**Calculated shortest interatomic distances, crystals of the CdI2 type**

For 17 crystals of the CdI2 type I ran PBE+D3(BJ) calculations in the unnamed plane-wave code. The table gives the resulting shortest interatomic distances. The mean atomic mass column comes straight from the formula.

```
crystal  mean atomic mass (u)  shortest distance (Å)
NbH2                     31.6                  1.938
MgH2                      8.8                  1.959
HfH2                     60.2                  2.021
OsO2                     74.1                  2.055
TaO2                     71.0                  2.078
MnF2                     31.0                  2.147
PbO2                     79.7                  2.233
CeO2                     57.4                  2.268
PtS2                     86.4                  2.395
TiS2                     37.3                  2.409
PtSe2                   117.7                  2.526
TiSe2                    68.6                  2.540
ZrS2                     51.8                  2.557
BeI2                     87.6                  2.658
SiTe2                    94.4                  2.711
TiTe2                   101.0                  2.748
GeI2                    108.8                  2.999
```

The shortest interatomic distance ranges from 1.938 Å for NbH2 to 2.999 Å for GeI2. Where the mean atomic mass is higher, the shortest interatomic distance is mostly larger as well.

Compare OsO2 and TiS2. The mean atomic mass of OsO2 is higher (74.1 u against 37.3 u), but its shortest interatomic distance, 2.055 Å, is smaller than that of TiS2, 2.409 Å. I also find PbO2 and ZrS2 out of line. With 79.7 u for PbO2 and 51.8 u for ZrS2, PbO2 has the higher mean atomic mass. Its shortest interatomic distance, 2.233 Å, is still smaller than that of ZrS2, 2.557 Å.